## Minimum optical phonon frequency, maximum zone-centre phonon frequency without LO shift and volume per atom of crystals of four elements

The table below lists the minimum optical phonon frequency, maximum zone-centre phonon frequency without LO shift and volume per atom of 12 crystals of four elements, calculated with rigid-ion Morse in LAMMPS. The mean atomic mass needs no calculation of this kind, since it is fixed by the formula of each crystal.

| crystal | structure | mean atomic mass (u) | min. optical phonon at Γ (cm⁻¹) | max. phonon at Γ, no LO shift (cm⁻¹) | volume per atom (Å³) |
|---|---|---|---|---|---|
| Mg4GeSnO8 | P3m1 | 29.8 | −99 | 880 | 11.939 |
| Mg2TiSiO6 | Cm | 22.1 | 130 | 881 | 10.995 |
| Ca2TiSnO6 | Fm-3m | 34.3 | −190 | 946 | 12.135 |
| BaCaSn2O6 | Pmm2 | 51.1 | −63 | 799 | 13.500 |
| BaZrAl2O6 | P4/mmm | 37.9 | −144 | 883 | 10.557 |
| MgTi2NiO6 | R3 | 27.5 | 181 | 799 | 10.479 |
| Ti2CoNiO6 | R3 | 30.9 | 153 | 796 | 10.494 |
| BaCaZr2O6 | I-42m | 45.6 | −76 | 931 | 14.027 |
| BaCa2Sn3O9 | P4/mmm | 47.8 | −45 | 797 | 13.306 |
| CaMnSnO4 | Imma | 39.7 | 103 | 758 | 13.863 |
| ZrTiCo2O6 | R3 | 35.3 | 142 | 788 | 11.275 |
| Ba3Zr2SnO9 | P-3m1 | 57.1 | 104 | 897 | 14.525 |

The volume per atom ranges from 10.479 Å³ for MgTi2NiO6 to 14.525 Å³ for Ba3Zr2SnO9. The volume per atom and the mean atomic mass move largely in step, and a higher mean atomic mass is found mostly among the crystals whose volume per atom is larger. Among the crystals that break the pattern are Mg4GeSnO8 and BaZrAl2O6, where a larger volume per atom for Mg4GeSnO8 (11.939 Å³ against 10.557 Å³) goes with a lower mean atomic mass (29.8 u against 37.9 u). Mg2TiSiO6 and Ti2CoNiO6 likewise run against the tendency, since Mg2TiSiO6 combines the larger volume per atom of the two, 10.995 Å³ versus 10.494 Å³, with a mean atomic mass of 22.1 u that is lower than the 30.9 u found for Ti2CoNiO6. Negative values in the phonon table stand for imaginary frequencies, which show that the structure is not stable in this form.